### Computed mean nearest-neighbour distance and formation energy of selected crystals of space group I4_1md

For 10 crystals of space group I4_1md, the mean nearest-neighbour distance and formation energy were calculated with Quantum ESPRESSO at the PBEsol level and are given in the table.

```
crystal  mean nearest-neighbour distance (Å)  formation energy (eV/atom)
TiSiO4                                  1.79                       -2.89
AlIrO4                                  1.89                       -1.78
HfGeO4                                  1.92                       -2.60
InIrO4                                  1.96                       -1.09
IrWO4                                   1.96                       -1.38
TaN                                     2.21                       -1.33
WP                                      2.45                       -0.46
TaP                                     2.51                       -1.03
NbP                                     2.52                       -1.11
TaAs                                    2.60                       -0.59
```

Crystals with a larger mean nearest-neighbour distance mostly also have a higher formation energy. NbP has a larger mean nearest-neighbour distance than WP (2.52 Å against 2.45 Å), but its formation energy is lower (-1.11 eV/atom against -0.46 eV/atom).